**Crystals that contain rhodium: density and volume per atom**

We consider here 9 crystals that contain rhodium, whose density and volume per atom were computed with RPBE in VASP and are listed in the table that follows. It should be borne in mind that the mean atomic mass follows from the formula rather than from the calculations.

| crystal | structure | mean atomic mass (u) | density (g/cm³) | volume per atom (Å³) |
|---|---|---|---|---|
| RhIr | Pmmm | 147.56 | 16.92 | 14.48 |
| RhMo | P4/mmm | 99.43 | 11.02 | 14.98 |
| Ti2MnRh | P4/mmm | 63.40 | 7.37 | 14.29 |
| FeNi2Rh | P3m1 | 69.04 | 9.15 | 12.53 |
| Al2RhIr | P4/mmm | 87.27 | 10.47 | 13.83 |
| RhIr | Pmm2 | 147.56 | 16.94 | 14.47 |
| CoRh | P4/mmm | 80.92 | 10.42 | 12.89 |
| AlRh | CsCl type | 64.95 | 7.84 | 13.76 |
| RhIr | P4/mmm | 147.56 | 16.94 | 14.47 |

The volume per atom ranges from 12.53 Å³ for FeNi2Rh to 14.98 Å³ for RhMo. The volume per atom and the mean atomic mass broadly rise together: where the one is larger, the other is usually higher as well. Compare Ti2MnRh with CoRh: the volume per atom is larger for Ti2MnRh (14.29 Å³, against 12.89 Å³), whereas the mean atomic mass is lower (63.40 u, against 80.92 u).